### Crystals of space group Cmcm that contain chlorine: density, band gap and mean nearest-neighbour distance

We ran r2SCAN calculations in the unnamed code for 8 crystals of space group Cmcm that contain chlorine. The table shows the resulting density, band gap and mean nearest-neighbour distance.

| crystal | density (g/cm³) | band gap (eV) | mean nearest-neighbour distance (Å) |
|---|---|---|---|
| Cs2InAgBr3Cl3 | 4.35 | 0.6 | 2.8365 |
| InCl | 4.23 | 1.4 | 2.8152 |
| AgCl | 5.83 | 1.0 | 2.7332 |
| SrBiClO2 | 6.03 | 3.9 | 2.4643 |
| WPb3BrClO5 | 7.91 | 2.8 | 2.2454 |
| NaH2ClO | 1.83 | 5.7 | 1.4953 |
| NaLiH4Cl2O2 | 1.82 | 5.9 | 1.4639 |
| LiH2ClO | 1.81 | 6.2 | 1.4313 |

Crystals with a larger mean nearest-neighbour distance tend to have a smaller band gap. Take InCl and AgCl. The mean nearest-neighbour distance of InCl is larger (2.8152 Å vs. 2.7332 Å), but its band gap is larger (1.4 eV vs. 1.0 eV). This goes against the trend. Cs2InAgBr3Cl3 has the largest mean nearest-neighbour distance in the table, with 2.8365 Å. LiH2ClO has the smallest mean nearest-neighbour distance, with 1.4313 Å.

Keep in mind that some of these crystals exist only on paper. Calculations like these cannot tell whether all of them can be made.